The following data cover 16 crystals of four elements. Their band gaps were calculated with PBE+D3(BJ), using VASP. Before these calculations, the crystal structures were relaxed with r2SCAN. The mean atomic mass is not a calculated result but follows from the formula.

| crystal | structure | band gap (eV) | mean atomic mass (u) |
|---|---|---|---|
| MgZnSiO4 | Imma | 3.224 | 25.97 |
| Mg4ZnCdO6 | Pm | 2.500 | 30.92 |
| Zn4SiGe3N8 | P1 | 2.055 | 38.72 |
| SiGeSnN4 | P2_1/m | 1.825 | 39.35 |
| CdBiS2Br | C2/m | 1.767 | 93.08 |
| ZnCdSiO4 | Imma | 1.656 | 38.55 |
| Cs2Pb2I5Br | I4/mmm | 1.414 | 139.46 |
| Al5SbAs3P | R3m | 0.493 | 51.24 |
| AlGa4Sb2As3 | Cm | 0.268 | 77.42 |
| SiGe5SnC5 | Pm | 0.000 | 47.50 |
| Ba6GaBiO2 | P4/mmm | 0.000 | 113.47 |
| InCu2Au2Sn | I4mm | 0.000 | 125.76 |
| In3SbAsP | Cm | 0.000 | 95.35 |
| AlCu3Ag3Sn | Pm | 0.000 | 82.49 |
| Sr6GaBiO2 | P4/mmm | 0.000 | 83.64 |
| ZnCdSi2Bi4 | I-4 | 0.000 | 133.73 |

The mean atomic masses and band gaps broadly run in opposite directions: crystals with a higher mean atomic mass mostly show a smaller band gap. Compare Cs2Pb2I5Br with SiGe5SnC5: the mean atomic mass is 139.46 u for Cs2Pb2I5Br and 47.50 u for SiGe5SnC5, so higher for Cs2Pb2I5Br, whereas the band gap of Cs2Pb2I5Br, 1.414 eV, is larger than that of SiGe5SnC5, 0.000 eV. Another exception is found for CdBiS2Br and Al5SbAs3P. Of the two, CdBiS2Br has the higher mean atomic mass, at 93.08 u against 51.24 u, but its band gap (1.767 eV) is larger than that of Al5SbAs3P (0.493 eV). The mean band gap is 1.887 eV for the 5 crystals that contain zinc and 0.524 eV for the remainder.